# Calculated minimum direct gaps of crystals that contain selenium

In the table that follows, 8 crystals that contain selenium are listed together with their minimum direct gaps. These values were not measured but calculated, with G0W0@r2SCAN in VASP. The crystal structures had been relaxed beforehand with r2SCAN. Unlike the other columns, the mean atomic mass was not calculated but taken from the chemical formula.

| crystal | structure | minimum direct gap (eV) | mean atomic mass (u) |
|---|---|---|---|
| Cd2PbSe3 | P3m1 | 1.849 | 111.5 |
| CdHgSeS | Pmm2 | 0.651 | 106.0 |
| ZnHgSe2 | Pmn2_1 | 0.667 | 106.0 |
| Zn5Te4Se | Cm | 2.339 | 91.6 |
| Cd2SeS | I-42d | 1.834 | 84.0 |
| ZnBeSe2 | Pmn2_1 | 3.573 | 58.1 |
| AlSe | Pnnm | 2.655 | 53.0 |
| Al4SeC2S | I-4 | 2.466 | 30.4 |

The largest minimum direct gap in the table was that of ZnBeSe2, 3.573 eV, and the smallest was that of CdHgSeS, 0.651 eV. The mean atomic mass and the minimum direct gap largely ran against each other: a higher mean atomic mass usually came with a smaller minimum direct gap. This did not hold for ZnBeSe2 and Al4SeC2S. The mean atomic mass of ZnBeSe2 was higher (58.1 u against 30.4 u), while its minimum direct gap was larger (3.573 eV against 2.466 eV). Crystals that contain cadmium, of which there were 3, had a mean minimum direct gap of 1.445 eV, compared with 2.340 eV for all others.